## Films with (001) faces: mean nearest-neighbour distance and surface energy

For 10 films with (001) faces, the table reports the mean nearest-neighbour distance and surface energy, computed at the PET-OMat-S level in UPET.

```
crystal       crystal structure    film  mean nearest-neighbour distance (Å)  surface energy (J/m²)
NiS2(001)                  Pa-3  11.0 Å                                2.172                  0.231
CoSb2(001)               P2_1/c   5.8 Å                                2.464                  0.660
Ni2SiGe(001)               P2_1  13.8 Å                                2.328                  0.678
TiN(001)              rock salt  10.6 Å                                2.081                  1.126
Ga3Fe(001)             P4_2/mnm   6.6 Å                                2.420                  1.483
CoCu2(001)               I4/mmm  22.0 Å                                2.488                  1.593
ZrSi2(001)                 Cmcm   5.5 Å                                2.545                  1.615
AlCo(001)                 P2_13   4.6 Å                                2.296                  1.739
MnSi(001)                 P2_13   6.8 Å                                2.354                  2.059
FeCo(001)                  P2/c   8.0 Å                                2.358                  2.546
```

The surface energy ranges from 0.231 J/m² for NiS2(001) to 2.546 J/m² for FeCo(001). The values of the surface energy and of the mean nearest-neighbour distance appear unrelated across these crystals.